Crystals of four elements: effective electron mass, minimum direct gap and effective hole mass

In the following table I have gathered the effective electron mass, minimum direct gap and effective hole mass of 8 crystals of four elements, which were obtained from r2SCAN calculations carried out in VASP. All calculations were done on structures that had previously been relaxed with PBEsol.

\begin{tabular}{lrrr}
\hline
crystal & electron mass (mₑ) & minimum direct gap (eV) & hole mass (mₑ) \\
\hline
CsCSN (Pnma) & 0.9 & 4.63 & 4.0 \\
La2ZrPbO6 (P2\_1/c) & 0.7 & 1.29 & 1.7 \\
Ba3Hf2TiO9 (P-3m1) & 0.7 & 3.32 & 1.2 \\
SiGe3Sn2N8 (Cm) & 0.2 & 1.56 & 0.9 \\
HfTi2Pb3O9 (P4/mmm) & 0.8 & 1.96 & 0.4 \\
MgGaSe2I (P2/m) & 0.2 & 1.12 & 0.4 \\
CsRbPb2Br6 (P4/mmm) & 0.2 & 1.93 & 0.2 \\
AlGa2InSb4 (Cm) & 0.1 & 0.41 & 0.1 \\
\hline
\end{tabular}

In most cases, the crystals with a larger minimum direct gap are also the ones whose effective electron mass is larger, so the two properties tend to rise together. An example that breaks the trend is CsRbPb2Br6, whose minimum direct gap of 1.93 eV is larger than the 1.29 eV of La2ZrPbO6, but whose effective electron mass of 0.2 mₑ is smaller than the 0.7 mₑ of La2ZrPbO6. Of all the crystals in the table, CsCSN has the largest minimum direct gap at 4.63 eV, while AlGa2InSb4 has the smallest minimum direct gap at 0.41 eV.